The density, basal-plane product of resistivity and mean free path and basal-plane Drude plasma energy shown below were computed for 7 crystals of space group P3m1 using r2SCAN in the unnamed plane-wave code. Unlike the other columns, the mean atomic mass is fixed by the formula and needs no calculation.

| crystal | density (g/cm³) | mean atomic mass (u) | basal-plane product of resistivity and mean free path (×10⁻¹⁶ Ω m²) | basal-plane Drude plasma energy (eV) |
|---|---|---|---|---|
| TiVCN | 5.609 | 31 | 28.6 | 2.53 |
| Al2Cu3Ag | 7.093 | 59 | 9.3 | 7.10 |
| Ga2Cu3Ag | 8.700 | 73 | 7.5 | 8.48 |
| Ta2V2CN | 11.129 | 82 | 13.2 | 4.13 |
| In2Cu3Ag | 8.825 | 88 | 8.6 | 8.13 |
| TiTa3N2 | 13.100 | 103 | 14.2 | 4.64 |
| Cu2AuSn | 10.939 | 111 | 8.3 | 8.46 |

Crystals with a higher basal-plane Drude plasma energy tend to have a smaller basal-plane product of resistivity and mean free path. Among the departures from this tendency is TiTa3N2. Its basal-plane Drude plasma energy of 4.64 eV exceeds the 4.13 eV of Ta2V2CN, whereas its basal-plane product of resistivity and mean free path (14.2 ×10⁻¹⁶ Ω m²) is larger than the 13.2 ×10⁻¹⁶ Ω m² found for Ta2V2CN. At one end of the range stands TiVCN, with a basal-plane product of resistivity and mean free path of 28.6 ×10⁻¹⁶ Ω m², and at the other Ga2Cu3Ag, with 7.5 ×10⁻¹⁶ Ω m².